**Calculated gap between filled and empty levels and maximum atomic spin moment of point defects in crystals that contain lithium**

For 16 point defects in crystals that contain lithium, we calculated the gap between filled and empty levels and maximum atomic spin moment with PBE, using Quantum ESPRESSO 7.5. The results are collected in the table below.

| crystal | crystal structure | defect | gap between filled and empty levels (eV) | max. spin moment of an atom (μB) |
|---|---|---|---|---|
| Li2TaNbO6 | R-3 | Sn-doped, cell of 40 atoms | 0.000 | 0.07 |
| Li6ZnO4 | P4_2/nmc | Cu-doped, cell of 44 atoms | 0.402 | 0.57 |
| Li4VSbO6 | C2 | O interstitial, cell of 37 atoms | 0.179 | 1.45 |
| Li2TiWO6 | R3 | Li-on-Ti antisite, cell of 40 atoms | 0.344 | 0.61 |
| LiAlS2 | P3m1 | Al-on-S antisite (next to 3 Al and 1 Li), cell of 36 atoms | 0.000 | 0.13 |
| Li4SeS | R-3m | 14.3% As | 0.317 | 0.31 |
| Li4H3BrO3 | P2_1/m | 12.5% Co | 0.425 | 1.69 |
| LiSn2BiO6 | R3 | Pb-doped, cell of 40 atoms | 0.116 | 0.12 |
| LiPF6 | R-3 | Sn-doped, +3% biaxial strain in the (0001) plane, cell of 32 atoms | 0.000 | 0.08 |
| Li5SbO5 | C2/m | Li vacancy (site 2 of 3), cell of 32 atoms | 0.000 | 0.12 |
| LiCdPO4 | C2 | Tl-doped, +1.6% biaxial strain in the (110) plane, cell of 35 atoms | 0.220 | 0.18 |
| LiBiF6 | R-3 | Hf-doped, cell of 32 atoms | 0.000 | 0.14 |
| Li5CuSO2 | P4/mmm | S-on-Cu antisite, cell of 36 atoms | 0.000 | 0.22 |
| LiCrSeS | R3m | S-on-Se antisite, cell of 28 atoms | 0.946 | 2.78 |
| LiC | Immm | Li-on-C antisite, cell of 32 atoms | 0.378 | 0.51 |
| LiRhO2 | Fd-3m | Co-doped, cell of 32 atoms | 0.000 | 2.01 |

As a rule, though not without exceptions, the crystals with the larger gaps between filled and empty levels also show the larger maximum atomic spin moments. An example that departs from the trend is Li4SeS with 14.3% As. Its gap between filled and empty levels of 0.317 eV lies above the 0.000 eV of Co-doped LiRhO2, yet its maximum atomic spin moment is smaller: 0.31 μB against 2.01 μB.